# Films with (110) faces: work function, mean nearest-neighbour distance and surface energy

Here are 9 films with (110) faces with their work function, mean nearest-neighbour distance and surface energy. Every value comes from an LDA calculation in VASP 6.6.1.

```
crystal        crystal structure    film  work function (eV)  mean nearest-neighbour distance (Å)  surface energy (J/m²)
Li(110)                      fcc   9.2 Å                3.18                               2.9714                   0.59
ZnSnSb2(110)               I-42d   8.8 Å                4.66                               2.6419                   0.63
RhSb3(110)                  Im-3   3.3 Å                4.72                               2.4797                   1.09
GaIr(110)              CsCl type  10.8 Å                5.26                               2.5427                   1.44
Co2NiSi6(110)               Immm  12.2 Å                5.13                               2.2719                   1.69
Cu(110)                      fcc   5.0 Å                4.85                               2.4202                   2.09
ZrN(110)               rock salt   8.0 Å                3.23                               2.1656                   3.14
TaMo4(110)                  I4/m  14.9 Å                4.13                               2.6346                   3.55
HfC(110)               rock salt  11.3 Å                3.97                               2.2304                   4.09
```

Looking at mean nearest-neighbour distance, the range runs from 2.1656 Å for ZrN(110) up to 2.9714 Å for Li(110). Crystals with a larger mean nearest-neighbour distance tend to have a lower surface energy, though not in every case. The trend fails for TaMo4(110) and Co2NiSi6(110). TaMo4(110) leads in mean nearest-neighbour distance, 2.6346 Å to 2.2719 Å, and yet its surface energy of 3.55 J/m² is higher than the 1.69 J/m² of Co2NiSi6(110). With mean nearest-neighbour distance values of 2.6419 Å and 2.6346 Å, ZnSnSb2(110) and TaMo4(110) are close. Their surface energies, 0.63 J/m² and 3.55 J/m², are far apart.